## Titanium-doped crystals that contain tungsten: change in volume per atom and density of states near the Fermi level

We calculated the change in volume per atom and density of states near the Fermi level of 6 titanium-doped crystals that contain tungsten with PBE, using the unnamed code, and collect the values below.

\begin{tabular}{lrrrr}
\hline
crystal & crystal structure & defect & change in volume (\%) & DOS within 0.4 eV of the Fermi level (states/eV per atom) \\
\hline
NbCrW2P2 & P4mm & Ti-doped, cell of 24 atoms & -0.44 & 0.533 \\
W2B & I4/mcm & Ti-doped, −2\% biaxial strain in the (001) plane, cell of 24 atoms & -0.29 & 0.511 \\
W & bcc & Ti-doped, cell of 32 atoms & -0.10 & 0.441 \\
WGe2 & Immm & Ti-doped, +0.8\% biaxial strain in the (100) plane, cell of 27 atoms & 0.12 & 0.328 \\
HfNbW2C3 & R3m & Ti-doped, cell of 28 atoms & -0.33 & 0.304 \\
Zr4WC5 & R-3m & Ti-doped, cell of 40 atoms & -0.81 & 0.240 \\
\hline
\end{tabular}

Sorting the crystals by change in volume per atom gives no recognizable pattern in the density of states near the Fermi level. No crystal in the table exceeds the density of states near the Fermi level of Ti-doped NbCrW2P2, and none falls below that of Ti-doped Zr4WC5.